Calculated elastic constant C11, Young's modulus and maximum zone-centre phonon frequency without LO shift for crystals that contain selenium

This table holds the calculated elastic constant C11, Young's modulus and maximum zone-centre phonon frequency without LO shift of 8 crystals that contain selenium. The calculations were done in the unnamed plane-wave code at the rVV10 level.

| crystal | structure | C11 (GPa) | Young's modulus (GPa) | max. phonon at Γ, no LO shift (cm⁻¹) |
|---|---|---|---|---|
| NbW3Se8 | P-6m2 | 162.6 | 76 | 301.6 |
| MoSe2 | P6_3/mmc | 161.1 | 77 | 330.6 |
| W2Te3Se | P3m1 | 133.9 | 73 | 258.1 |
| GaInSeS | P-6m2 | 77.2 | 41 | 300.5 |
| Al2TeSe | R3m | 77.2 | 41 | 426.4 |
| ScSbTe2Se | R3m | 71.0 | 49 | 231.1 |
| Ga2Te2Se | R-3m | 70.6 | 28 | 159.9 |
| Sn3Te5Se | R3 | 59.4 | 24 | 138.2 |

The highest maximum zone-centre phonon frequency without LO shift in the table belongs to Al2TeSe, with 426.4 cm⁻¹, and the lowest to Sn3Te5Se, with 138.2 cm⁻¹. Crystals with a higher elastic constant C11 mostly have a higher maximum zone-centre phonon frequency without LO shift as well. NbW3Se8 and Al2TeSe go against this tendency. With an elastic constant C11 of 162.6 GPa, NbW3Se8 is above Al2TeSe (77.2 GPa), while the maximum zone-centre phonon frequency without LO shift of NbW3Se8, 301.6 cm⁻¹, is lower than that of Al2TeSe, 426.4 cm⁻¹.